# Crystals of three elements, minimum direct gaps

The table lists the minimum direct gaps of 10 crystals of three elements, calculated with rVV10 in Quantum ESPRESSO. The mean atomic mass comes from the formula alone, not from the calculations.

<table>
<tr><th>crystal</th><th>minimum direct gap (eV)</th><th>mean atomic mass (u)</th></tr>
<tr><td>Ge2SeS (P2_1/m)</td><td>1.2</td><td>64.1</td></tr>
<tr><td>CdCO3 (R-3c)</td><td>3.4</td><td>34.5</td></tr>
<tr><td>WMoO6 (Pm)</td><td>2.4</td><td>47.0</td></tr>
<tr><td>ZrNCl (Pmmn)</td><td>1.9</td><td>46.9</td></tr>
<tr><td>AlBN2 (Pmma)</td><td>2.5</td><td>16.5</td></tr>
<tr><td>TiWO5 (I4mm)</td><td>0.8</td><td>44.5</td></tr>
<tr><td>HfSi2O6 (C222)</td><td>4.7</td><td>36.7</td></tr>
<tr><td>InCuO2 (P6_3/mmc)</td><td>0.6</td><td>52.6</td></tr>
<tr><td>LiLaBr4 (R-3m)</td><td>1.8</td><td>77.6</td></tr>
<tr><td>CdH6C2 (P2_1/c)</td><td>3.6</td><td>15.8</td></tr>
</table>

A higher mean atomic mass generally goes with a smaller minimum direct gap. Compare WMoO6 with TiWO5: the mean atomic mass is 47.0 u and 44.5 u, so WMoO6 has the higher mean atomic mass. The minimum direct gap of WMoO6 (2.4 eV) is nevertheless larger than that of TiWO5 (0.8 eV). The largest minimum direct gap belongs to HfSi2O6 (4.7 eV), the smallest minimum direct gap to InCuO2 (0.6 eV).